# Elastic constant C13 and Debye temperature across crystals of space group P-6m2

All values in the following table come from SevenNet-0 calculations in SevenNet and give the elastic constant C13 and Debye temperature of 8 crystals of space group P-6m2.

| crystal | C13 (GPa) | elastic Debye temperature (K) |
|---|---|---|
| AlGaIn2Se6 | 40 | 124.0 |
| Zr2V | 77 | 219.5 |
| Ni2BiSb | 79 | 210.3 |
| Hf2V | 80 | 166.9 |
| Ti2V | 93 | 256.4 |
| LiNi6P4 | 147 | 355.8 |
| VMo2N3 | 173 | 544.9 |
| TaW2N3 | 203 | 377.4 |

Of all the crystals in the table, VMo2N3 has the highest Debye temperature at 544.9 K, while AlGaIn2Se6 has the lowest at 124.0 K. Crystals with a higher elastic constant C13 mostly have a higher Debye temperature as well, although the trend is not strict. The tendency does not hold for Hf2V and Zr2V. Although the elastic constant C13 of Hf2V is higher (80 GPa against 77 GPa), its Debye temperature is lower than that of Zr2V (166.9 K against 219.5 K). The series Ti2V 256.4 K, Zr2V 219.5 K, Hf2V 166.9 K replaces one element by the next heavier one in its group, and the Debye temperature decreases each time.